The table lists the lattice thermal conductivity at 300 K and band gap of 8 crystals of three elements, calculated with PBEsol in VASP.

```
crystal                lattice thermal conductivity at 300 K (W/(m K))  band gap (eV)
AlIn4As5 (R3m)                                                      15            0.0
Si7GeC8 (F-43m)                                                    197            1.3
TiPtGe (half-Heusler)                                               27            0.9
BaCa2As2 (P-3m1)                                                     3            1.3
YAgO2 (P6_3/mmc)                                                    14            2.6
CaMgS2 (P4/mmm)                                                      5            2.1
NaLaSe2 (R-3m)                                                       3            2.0
SrCd2P2 (P-3m1)                                                      4            0.8
```

No clear relation between the band gap and the lattice thermal conductivity at 300 K was found in this table.

The band gaps obtained with PBEsol were likely smaller than those found by measurement, as is usual for this method.